Density of states near the Fermi level and mean nearest-neighbour distance for a set of crystals that contain silver

The table below lists the density of states near the Fermi level and mean nearest-neighbour distance of 13 crystals that contain silver, calculated with r2SCAN+D3(BJ)-ATM in the unnamed code. Unlike the other columns, the mean atomic mass is taken from the formula rather than from the calculations.

| crystal | structure | DOS within 0.2 eV of the Fermi level (states/eV per atom) | mean atomic mass (u) | mean nearest-neighbour distance (Å) |
|---|---|---|---|---|
| YAgTeO | P3m1 | 0.20 | 85.1 | 2.381 |
| AlAg7 | Fm-3m | 0.21 | 97.8 | 2.873 |
| AlAgTe2 | Amm2 | 0.21 | 97.5 | 2.757 |
| ZnAg | CsCl type | 0.23 | 86.6 | 2.710 |
| Cu2Ag3 | P4/nmm | 0.27 | 90.1 | 2.660 |
| Ag3Sn | Pmmn | 0.27 | 110.6 | 2.939 |
| Ag5Sn | R32 | 0.27 | 109.7 | 2.928 |
| Zn3Ag3Ge2 | Pmm2 | 0.30 | 83.1 | 2.770 |
| InCu2Ag | P-6m2 | 0.33 | 87.4 | 2.522 |
| In4Ag3 | I4/mmm | 0.33 | 111.8 | 2.991 |
| Ag2Sn | antifluorite | 0.37 | 111.5 | 2.789 |
| Cu2AgSn | P-6m2 | 0.39 | 88.4 | 2.529 |
| ZrZnAgC2 | I-4m2 | 0.41 | 57.7 | 2.115 |

The values of mean nearest-neighbour distance show no clear dependence on density of states near the Fermi level here.